# Table of Young's modulus, elastic constant C13, lattice parameter a and transverse speed of sound for crystals of space group I4/mmm that contain carbon

Listed below are 17 crystals of space group I4/mmm that contain carbon. Their Young's modulus, elastic constant C13, lattice parameter a and transverse speed of sound were calculated in the unnamed code with r2SCAN.

| crystal | Young's modulus (GPa) | C13 (GPa) | a (Å) | transverse speed of sound (km/s) |
|---|---|---|---|---|
| Ti2VCN2 | 500.25 | 129.49 | 2.96 | 6.089 |
| Ti2MoCN2 | 468.51 | 130.39 | 3.02 | 5.361 |
| Ti2NbCN2 | 499.31 | 121.55 | 3.07 | 5.724 |
| YAg2B2C | 141.06 | 83.17 | 3.77 | 2.789 |
| Zr2HfCN2 | 444.50 | 115.22 | 3.25 | 4.492 |
| HfTi2C3 | 449.78 | 116.23 | 3.15 | 4.902 |
| ZrV2C3 | 439.55 | 120.48 | 3.11 | 5.451 |
| Ta3NbC4 | 564.29 | 129.89 | 4.47 | 4.265 |
| HfTa3C4 | 547.09 | 128.56 | 4.50 | 4.012 |
| Ta2NbC3 | 574.18 | 117.47 | 3.16 | 4.416 |
| Nb2Si2C3 | 250.99 | 109.01 | 4.24 | 4.079 |
| Nb3CN2 | 420.67 | 109.04 | 3.14 | 4.559 |
| C | 981.65 | 53.51 | 4.36 | 11.504 |
| HfTi2CN2 | 475.48 | 126.84 | 3.12 | 4.893 |
| Nb2W2C3 | 422.28 | 133.18 | 4.36 | 3.786 |
| Zr3CN2 | 427.29 | 114.97 | 3.27 | 5.007 |
| Hf2Nb2C3 | 326.15 | 124.46 | 4.57 | 3.539 |

Where transverse speed of sound is higher, lattice parameter a is mostly smaller. An exception is C: its transverse speed of sound is higher than that of Nb3CN2 (11.504 km/s against 4.559 km/s), yet its lattice parameter a is larger (4.36 Å against 3.14 Å). The tendency also fails for Ta3NbC4 and YAg2B2C: with a higher transverse speed of sound than YAg2B2C (4.265 km/s against 2.789 km/s), Ta3NbC4 still has a larger lattice parameter a (4.47 Å against 3.77 Å). For the 7 crystals that contain nitrogen, the mean lattice parameter a is 3.12 Å, compared with 3.97 Å for the rest.